## Germanium vacancies: outward shift of the neighbours and maximum shift of a host atom

This table holds calculated outward shift of the neighbours and maximum shift of a host atom for 10 germanium vacancies. The method is r2SCAN+rVV10, the unnamed program.

| crystal | crystal structure | defect | mean outward shift of neighbours (Å) | max. shift of a host atom (Å) |
|---|---|---|---|---|
| Si3Ge5Sn2 | Imm2 | Ge vacancy (site 2 of 3), cell of 29 atoms | -0.482 | 1.770 |
| Ge | diamond | Ge vacancy, cell of 31 atoms | -0.224 | 0.224 |
| Si3Ge2 | Imm2 | Ge vacancy (site 4 of 4), cell of 29 atoms | -0.214 | 0.293 |
| SiGe | zinc blende | Ge vacancy, cell of 53 atoms | -0.192 | 0.192 |
| GeSiC2 | P-6m2 | Ge vacancy, cell of 35 atoms | -0.119 | 0.119 |
| GeSe | Pnma | Ge vacancy, cell of 31 atoms | -0.066 | 0.206 |
| NiPdGe | P4/nmm | Ge vacancy, cell of 23 atoms | -0.054 | 0.062 |
| Ge3SnSe3S | Pm | Ge vacancy (next to 1 S and 2 Se), cell of 31 atoms | -0.035 | 0.209 |
| GeBi2Te4 | R3m | Ge vacancy, cell of 27 atoms | -0.011 | 0.272 |
| Ge2BiSbTe5 | R3m | Ge vacancy (site 2 of 2), cell of 35 atoms | 0.055 | 0.340 |

At 0.055 Å, the outward shift of the neighbours of the Ge vacancy in Ge2BiSbTe5 is the largest in the table. At -0.482 Å, that of the Ge vacancy in Si3Ge5Sn2 is the smallest. The maximum shift of a host atom does not follow the outward shift of the neighbours in any clear way here. The 4 crystals that contain silicon have a mean outward shift of the neighbours of -0.252 Å, the others one of -0.056 Å.